This table reports calculated effective hole mass, effective electron mass and band gap for 6 crystals of three elements. The calculations used LDA in Quantum ESPRESSO 7.5. Before these calculations, all structures were relaxed with r2SCAN+D3(BJ).

| crystal | structure | hole mass (mₑ) | electron mass (mₑ) | band gap (eV) |
|---|---|---|---|---|
| SiGeS4 | I4_1/a | 0.9 | 0.33 | 0.892 |
| MgSn5O6 | Pm | 0.9 | 0.48 | 0.953 |
| In2SeS | Cm | 0.3 | 0.25 | 0.991 |
| Al2SeS | Cm | 0.5 | 0.45 | 1.319 |
| ZrNCl | R-3m | 0.9 | 0.87 | 1.711 |
| ZrMo2O8 | C2/m | 2.2 | 0.97 | 2.895 |

The band gap ranges from 0.892 eV for SiGeS4 to 2.895 eV for ZrMo2O8. A larger effective electron mass generally goes with a larger band gap in this set. SiGeS4 and In2SeS depart from this tendency. SiGeS4 has the larger effective electron mass (0.33 mₑ against 0.25 mₑ), yet its band gap (0.892 eV) is smaller than that of In2SeS (0.991 eV). Separating the 3 crystals that contain sulfur from the others gives mean band gap values of 1.067 eV and 1.853 eV, respectively.